Using PET-OMAD-S in UPET, we computed the formation energy and elastic constant C13 of 6 crystals of space group I4mm. The table summarizes what came out.

| crystal | formation energy (eV/atom) | C13 (GPa) |
|---|---|---|
| Hf2NbCN2 | -1.44 | 107.25 |
| Ti3TaGe2 | -0.59 | 98.46 |
| YZnAu | -0.56 | 83.08 |
| Ti2NbCN2 | -1.43 | 119.53 |
| Zn4PbSe2S3 | -0.45 | 46.81 |
| Zr2NbCN2 | -1.42 | 106.73 |

Sorting by elastic constant C13 and by formation energy gives broadly opposite orders, since crystals with a higher elastic constant C13 tend to have a lower formation energy. A counterexample: Ti2NbCN2 (elastic constant C13 119.53 GPa, formation energy -1.43 eV/atom) and Hf2NbCN2 (elastic constant C13 107.25 GPa, formation energy -1.44 eV/atom). The elastic constant C13 of Ti2NbCN2 is higher, yet its formation energy is higher. For Ti2NbCN2 119.53 GPa, Zr2NbCN2 106.73 GPa, Hf2NbCN2 107.25 GPa, where only one element changes down a group of the periodic table, the elastic constant C13 is not monotonic.